For 12 crystals of four elements, the table gives the formation energy and density. The calculations used rev-vdW-DF2 as implemented in Quantum ESPRESSO 7.5. The column for mean atomic mass is derived from the formula alone. The calculations say nothing about whether each of these crystals can be made. Some are known only on paper.

| crystal | structure | formation energy (eV/atom) | density (g/cm³) | mean atomic mass (u) |
|---|---|---|---|---|
| ScAlB2N4 | P3m1 | −0.70 | 3.6 | 19 |
| AlGaB2N4 | P3m1 | −0.38 | 4.3 | 22 |
| Sc3GeSbSe7 | P3m1 | −1.15 | 5.0 | 74 |
| Sb3AsSeS2 | Cm | −0.06 | 5.0 | 83 |
| Si2Ge2SnC | P3m1 | 0.29 | 5.0 | 55 |
| Ga3B3AsN5 | P3m1 | −0.45 | 5.3 | 32 |
| ScGe2SbSe5 | P3m1 | −0.66 | 5.4 | 79 |
| GeBi3SbS7 | P3m1 | −0.42 | 5.8 | 87 |
| Mo4Te2Se3S3 | P3m1 | −0.65 | 6.5 | 81 |
| Ge2SnPbTe5 | P3m1 | −0.16 | 6.7 | 123 |
| Ti3WTe6Se2 | P3m1 | −0.56 | 6.8 | 104 |
| BiSbTe2Se | Cm | −0.21 | 7.0 | 133 |

Where the density is higher, the mean atomic mass is usually higher too. For Ga3B3AsN5 and Sc3GeSbSe7 the order is not as expected. Ga3B3AsN5 has a higher density (5.3 g/cm³ against 5.0 g/cm³) and a lower mean atomic mass (32 u against 74 u). Density is the mean atomic mass divided by the volume per atom. For Sc3GeSbSe7, the volume per atom of 24.5 Å³ is above the 10.2 Å³ of Ga3B3AsN5. This more than offsets its heavier atoms, so Sc3GeSbSe7 is the less dense crystal. ScGe2SbSe5 and Sb3AsSeS2 likewise depart from the trend. Of the two, ScGe2SbSe5 has the higher density (5.4 g/cm³ and 5.0 g/cm³). The mean atomic mass of ScGe2SbSe5 (79 u) is nonetheless lower than that of Sb3AsSeS2 (83 u). The atoms of Sb3AsSeS2 occupy more space than those of ScGe2SbSe5 (27.8 Å³ and 24.0 Å³). This explains why Sb3AsSeS2 is the less dense crystal even though its atoms are heavier. Of all entries, BiSbTe2Se has the highest density (7.0 g/cm³). ScAlB2N4 has the lowest (3.6 g/cm³).